### Table of outward shift of the neighbours, density of states near the Fermi level and defect formation energy for point defects in crystals that contain molybdenum

This section reports the outward shift of the neighbours, density of states near the Fermi level and defect formation energy of 9 point defects in crystals that contain molybdenum. The values were calculated with the unnamed code, using r2SCAN.

| crystal | crystal structure | defect | mean outward shift of neighbours (Å) | DOS within 0.4 eV of the Fermi level (states/eV per atom) | defect formation energy (eV) |
|---|---|---|---|---|---|
| WMo2C3 | P-6m2 | Mo vacancy, cell of 23 atoms | 0.1 | 0.26 | 6.1 |
| CrMoCN | P-6m2 | Mo vacancy, cell of 31 atoms | 0.0 | 0.37 | 2.7 |
| TiAl6Mo | C2/m | Al vacancy (next to 8 Al, 3 Mo and 1 Ti), cell of 23 atoms | -0.1 | 0.38 | 2.2 |
| HfTiMo2Si4 | C2/m | Mo-on-Ti antisite, cell of 32 atoms | 0.0 | 0.38 | 1.0 |
| NbWMo | P3m1 | Mo-on-Nb antisite, cell of 27 atoms | 0.0 | 0.45 | 0.1 |
| Ti3MoSi4 | Pmmm | Mo-on-Ti antisite (site 3 of 3), −1.5% biaxial strain in the (010) plane, cell of 32 atoms | 0.0 | 0.56 | 1.3 |
| WMo8 | I4/mmm | W-on-Mo antisite (next to 6 Mo and 2 W), cell of 27 atoms | 0.0 | 0.57 | 0.0 |
| NiPtMo | Imm2 | Pt-on-Ni antisite, cell of 27 atoms | 0.0 | 0.63 | -0.3 |
| OsMo3 | Pm-3n | Os-on-Mo antisite, cell of 32 atoms | 0.0 | 0.91 | 0.3 |

The defect formation energies roughly run against the densities of states near the Fermi level, with the lower defect formation energies found mostly among the crystals of higher density of states near the Fermi level. A counterexample is the Os-on-Mo antisite in OsMo3, whose density of states near the Fermi level (0.91 states/eV per atom) is higher than that of the W-on-Mo antisite in WMo8 (0.57 states/eV per atom) but whose defect formation energy (0.3 eV) is higher than the value for the W-on-Mo antisite in WMo8 (0.0 eV). The lowest defect formation energy was calculated for the Pt-on-Ni antisite in NiPtMo, -0.3 eV, whereas the Mo vacancy in WMo2C3 reaches the highest defect formation energy in the set, 6.1 eV.

All defects are taken as neutral. Their energies are given for exchange of atoms with the pure elements.